**Crystals of two elements: mean nearest-neighbour distance and minimum direct gap**

The mean nearest-neighbour distance and minimum direct gap below are computed values. We got them with LDA in CP2K 2026.2, for 10 crystals of two elements. The mean atomic mass is just the formula, worked out. No calculation needed.

```
crystal     structure  mean nearest-neighbour distance (Å)  mean atomic mass (u)  minimum direct gap (eV)
Si3H            P-3m1                                1.912                    21                      1.4
InCl             Cmcm                                2.803                    75                      0.9
ZrO2             Pnma                                1.978                    41                      4.2
GeO2           rutile                                1.861                    35                      2.0
Si13Ge             Cm                                2.334                    31                      0.7
In2Te5           I4/m                                2.843                   124                      0.8
CaCl2            Pnnm                                2.692                    37                      5.2
Cs2Te    antifluorite                                3.760                   131                      2.3
SnC          P6_3/mmc                                2.021                    65                      1.2
SiSn      zinc blende                                2.562                    73                      1.1
```

Sort by the mean nearest-neighbour distance and look at the minimum direct gap. It jumps around. No clear relation. The minimum direct gap runs from 0.7 eV for Si13Ge up to 5.2 eV for CaCl2.